Maximum atomic spin moment, formation energy, degree of spin polarisation near the Fermi level and density in crystals that contain cobalt

The table lists the maximum atomic spin moment, formation energy, degree of spin polarisation near the Fermi level and density of 6 crystals that contain cobalt. All values were calculated with PBEsol in the unnamed code.

```
crystal,max. spin moment of an atom (μB),formation energy (eV/atom),degree of spin polarisation (%),density (g/cm³)
Ta4CoRu (P4/mmm),0.3,0.2802,14.90,13.67
Co3Se4 (C2/m),0.2,-0.3333,16.56,7.64
NbMnTlCo (F-43m),2.2,0.2880,22.80,11.51
Mn4Co4CO (P4/mmm),2.1,-0.0411,32.88,7.66
ZrCo2Pt2 (I4/mmm),1.6,-0.3154,46.16,12.97
Rb2CoSe2 (Ibam),2.1,-0.6851,99.86,4.30
```

There is a trend between the formation energy and the density. Crystals with a higher formation energy mostly show a higher density. NbMnTlCo and Ta4CoRu go against this trend. NbMnTlCo has the higher formation energy of the two, 0.2880 eV/atom against 0.2802 eV/atom. Yet its density is lower: 11.51 g/cm³ against 13.67 g/cm³. The formation energy is highest for NbMnTlCo, at 0.2880 eV/atom. It is lowest for Rb2CoSe2, at -0.6851 eV/atom.